# Calculation record: substitution energy and change in volume per atom of point defects in crystals that contain phosphorus

This table contains 13 point defects in crystals that contain phosphorus. For each, the substitution energy and change in volume per atom were calculated with PET-MAD-S 1.6 in UPET 0.3.1.

| crystal | crystal structure | defect | substitution energy (eV) | change in volume (%) |
|---|---|---|---|---|
| Ir2P | antifluorite | C-doped, cell of 24 atoms | 4.7 | -1.624 |
| Al4AsP3 | Amm2 | Hg-doped, −1.2% biaxial strain in the (001) plane, cell of 32 atoms | 2.1 | 0.946 |
| LiNi2P2 | I4/mmm | Al-doped, cell of 25 atoms | 1.8 | 0.358 |
| GaB2P3 | P3m1 | Ge-doped, cell of 24 atoms | 1.7 | -0.153 |
| Ga6AsP5 | P3m1 | Ge-doped, cell of 36 atoms | 1.6 | 0.848 |
| AlP | NiAs type | Ge-doped, cell of 48 atoms | 1.6 | 0.721 |
| Li4Zn4As3P | P-43m | Ag-doped, cell of 24 atoms | 1.1 | 1.063 |
| AlGaSbP | I2_12_12_1 | Hg-doped, cell of 32 atoms | 1.0 | 0.969 |
| ZnSnAsP | Pmm2 | Cu-doped, cell of 32 atoms | 0.9 | -0.878 |
| B6AsP5 | Cm | S-doped, cell of 24 atoms | 0.6 | 0.164 |
| Li4Zn4AsP3 | P-43m | Al-doped, cell of 24 atoms | 0.2 | 0.431 |
| AlIn5P6 | Pm | As-doped, cell of 24 atoms | 0.0 | 0.863 |
| Al2AsP | P-4m2 | S-doped, cell of 32 atoms | -0.8 | -0.833 |

Within this table, knowing the substitution energy of a crystal does not indicate its change in volume per atom. The change in volume per atom ranges from -1.624 % for C-doped Ir2P to 1.063 % for Ag-doped Li4Zn4As3P.